### Calculated Poisson's ratio, longitudinal speed of sound, Young's modulus and Debye temperature of crystals of three elements

The data set covers 13 crystals of three elements. For each of them it gives the Poisson's ratio, longitudinal speed of sound, Young's modulus and Debye temperature, calculated with LAK using VASP.

| crystal | structure | Poisson's ratio | longitudinal speed of sound (km/s) | Young's modulus (GPa) | elastic Debye temperature (K) |
|---|---|---|---|---|---|
| LiSrH3 | cubic perovskite | 0.1045 | 6.2 | 108 | 597.0 |
| Ca2TeSe | P4/mmm | 0.2177 | 4.8 | 79 | 303.3 |
| Na2BrCl | P4/mmm | 0.2323 | 6.0 | 87 | 405.7 |
| Li4IBr3 | Pm-3m | 0.2496 | 3.6 | 39 | 242.4 |
| SnPbO3 | cubic perovskite | 0.2704 | 5.7 | 233 | 441.8 |
| Ca3SbAs | Pmm2 | 0.2720 | 4.3 | 42 | 241.0 |
| SrHfS3 | cubic perovskite | 0.2806 | 5.3 | 109 | 336.2 |
| ZrSnO3 | cubic perovskite | 0.2922 | 6.7 | 200 | 494.1 |
| ZrGeO3 | cubic perovskite | 0.3084 | 7.3 | 189 | 526.0 |
| HfPtSi | half-Heusler | 0.3092 | 4.8 | 193 | 312.7 |
| KPbCl3 | cubic perovskite | 0.3534 | 3.3 | 21 | 157.7 |
| YGaN2 | P-4m2 | 0.3697 | 6.0 | 105 | 370.8 |
| KHgCl3 | cubic perovskite | 0.3710 | 3.5 | 26 | 169.1 |

The highest Debye temperature in the table belongs to LiSrH3, at 597.0 K, and the lowest to KPbCl3, at 157.7 K. Sorting by longitudinal speed of sound brings out a trend: the Debye temperature is mostly higher where the longitudinal speed of sound is higher, even if not in every case.

Not every pair follows this. YGaN2 has a higher longitudinal speed of sound than SnPbO3, 6.0 km/s against 5.7 km/s, yet its Debye temperature is lower: 370.8 K against 441.8 K. A mean Debye temperature of 487.3 K is found for the 3 crystals that contain oxygen, and one of 313.6 K for all others.